This table gives the interlayer binding energy and minimum direct gap of 9 sheets that contain tellurium, as obtained from rev-vdW-DF2 calculations carried out in Quantum ESPRESSO.

```
crystal                             form  binding energy of the two layers (J/m²)  minimum direct gap (eV)
WTe2              turned 180°, Te over W                                   0.3617                     1.06
WTeSe               parallel, Te over Se                                   0.2298                     0.82
MoTeSe        parallel, Te over a hollow                                   0.3476                     0.77
GeBi2Te4            parallel, Te over Bi                                   0.2942                     0.75
Bi2Te2Se         turned 180°, Te over Se                                   0.1635                     0.74
SnSb2Te4         turned 180°, Te over Te                                   0.1823                     0.67
PbBi2Te4   parallel, Te over a deeper Te                                   0.3304                     0.59
SnBiSbTe4  parallel, Te over a deeper Te                                   0.3299                     0.44
PbSb2Te4   parallel, Te over a deeper Te                                   0.3485                     0.40
```

The minimum direct gap ranges from 0.40 eV for PbSb2Te4 to 1.06 eV for WTe2. In this table, the interlayer binding energy and the minimum direct gap show no clear relation to each other.

Averaged over the 3 crystals that contain antimony, the minimum direct gap is 0.50 eV. For the others, the mean is 0.79 eV. MoTeSe and PbSb2Te4 have nearly the same interlayer binding energy (0.3476 J/m² and 0.3485 J/m²), but their minimum direct gap differs clearly: 0.77 eV for MoTeSe and 0.40 eV for PbSb2Te4.